Calculated maximum gap near the Fermi level and distance to the site's neighbours of point defects in crystals that contain tellurium

We computed the maximum gap near the Fermi level and distance to the site's neighbours of 16 point defects in crystals that contain tellurium with r2SCAN in the unnamed code. The values are listed below.

| crystal | crystal structure | defect | max. gap near the Fermi level (eV) | mean distance to neighbours (Å) |
|---|---|---|---|---|
| HgTe | P3_221 | 16.7% Sb, +2.25% biaxial strain in the (0001) plane | 0.3 | 2.730 |
| InCuTe2 | I-42d | Sb-doped, cell of 32 atoms | 0.4 | 2.651 |
| In3AgP2Te2 | P-4m2 | 25% Ge | 0.4 | 2.603 |
| CdCu2SiTe4 | I-42m | Sb-doped, cell of 32 atoms | 0.6 | 2.601 |
| GeTe | R3m | Zn-doped, cell of 32 atoms | 0.7 | 3.222 |
| ZnCdTeSe | Cm | 8.33% Al | 0.7 | 2.587 |
| Cd4Te3S | Pmm2 | Cl-doped, cell of 32 atoms | 0.9 | 2.869 |
| GaCd2AgTe4 | I-42m | Zn-doped, cell of 32 atoms | 1.0 | 2.646 |
| SiBiTe3 | – | 25% Sn, sheet | 1.1 | 3.112 |
| CdTe | zinc blende | Se-doped, cell of 32 atoms | 1.1 | 2.689 |
| Zn3CdTe4 | Pm | 16.7% Al | 1.3 | 2.708 |
| Al3Ga2InTe6 | – | Cd-doped, sheet, cell of 36 atoms | 1.4 | 2.770 |
| ZnTe | zinc blende | 3.7% Cd | 1.7 | 2.789 |
| MgTe | wurtzite | Sn-doped, cell of 48 atoms | 2.0 | 3.070 |
| BeTe | zinc blende | P-doped, cell of 54 atoms | 2.3 | 2.160 |
| Cs2TeCl6 | Fm-3m | Bi-doped, cell of 36 atoms | 2.7 | 2.640 |

We find no clear connection between the maximum gap near the Fermi level and the distance to the site's neighbours for these crystals. The distance to the site's neighbours is largest for Zn-doped GeTe (3.222 Å) and smallest for P-doped BeTe (2.160 Å).